Computed effective hole mass, density and formation energy of crystals of four elements

The table lists the effective hole mass, density and formation energy of 12 crystals of four elements. All values were calculated with PBE in VASP.

```
crystal	structure	hole mass (mₑ)	density (g/cm³)	formation energy (eV/atom)
BaCaSO	R3m	0.7	4.1	-2.253
CsRbPb2Br6	P4/mmm	0.2	4.3	-1.360
ZrSnSe2S2	P222_1	1.5	3.5	-0.715
CaY4CdSe8	F-43m	0.5	4.5	-1.715
Zn7HgTe7Se	Pm	0.2	5.7	-0.427
Li4AlGa3O8	P-3m1	1.4	3.7	-1.972
AlGaIn2P4	P3m1	0.2	4.0	-0.339
ZrTiSn2O8	I-4	2.9	6.1	-2.334
AlGa3As2P2	R3m	0.2	4.2	-0.408
AlGa4InN6	P3m1	0.6	5.7	-0.478
SiPbB2O6	R-3	1.6	5.5	-2.238
BaSr2Ti3O9	P3m1	1.3	5.2	-3.135
```

A larger effective hole mass tended to go with a lower formation energy in this table. ZrSnSe2S2 and BaCaSO did not fit this. The effective hole mass of ZrSnSe2S2 was larger (1.5 mₑ against 0.7 mₑ), but its formation energy, -0.715 eV/atom, was higher than the -2.253 eV/atom of BaCaSO.

The formation energy ranged from -3.135 eV/atom for BaSr2Ti3O9 to -0.339 eV/atom for AlGaIn2P4. Averaged over the 5 crystals that contain oxygen, the formation energy was -2.386 eV/atom. For the remaining crystals the mean was -0.777 eV/atom.

These calculations did not show whether all of these crystals can be made, and some of them exist only on paper.